### Density of states near the Fermi level, elastic constant C13 and elastic constant C12 of crystals of space group P-3m1

Using the unnamed code with PBE, I calculated the density of states near the Fermi level, elastic constant C13 and elastic constant C12 of 10 crystals of space group P-3m1, as listed below.

| crystal | DOS within 0.2 eV of the Fermi level (states/eV per atom) | C13 (GPa) | C12 (GPa) |
|---|---|---|---|
| InAuSn2 | 0.4 | 33.17 | 36.9 |
| Cd2SnSe3 | 0.1 | 41.43 | 40.0 |
| GaIn2SbAs2 | 0.5 | 46.17 | 45.0 |
| Zn2PbSe2S | 0.1 | 44.36 | 51.8 |
| CuAuSn2 | 0.3 | 51.82 | 67.2 |
| AuPtSn2 | 0.5 | 75.03 | 79.9 |
| CuPtSn2 | 0.4 | 69.54 | 83.6 |
| NiPtSn2 | 0.5 | 81.20 | 100.6 |
| TiTaN2 | 0.6 | 160.65 | 132.6 |
| Ru2W | 1.0 | 149.47 | 254.0 |

Crystals with a higher density of states near the Fermi level mostly had a higher elastic constant C13 as well. One exception was InAuSn2: its density of states near the Fermi level was higher than that of Zn2PbSe2S (0.4 states/eV per atom against 0.1 states/eV per atom), yet its elastic constant C13 was lower (33.17 GPa against 44.36 GPa).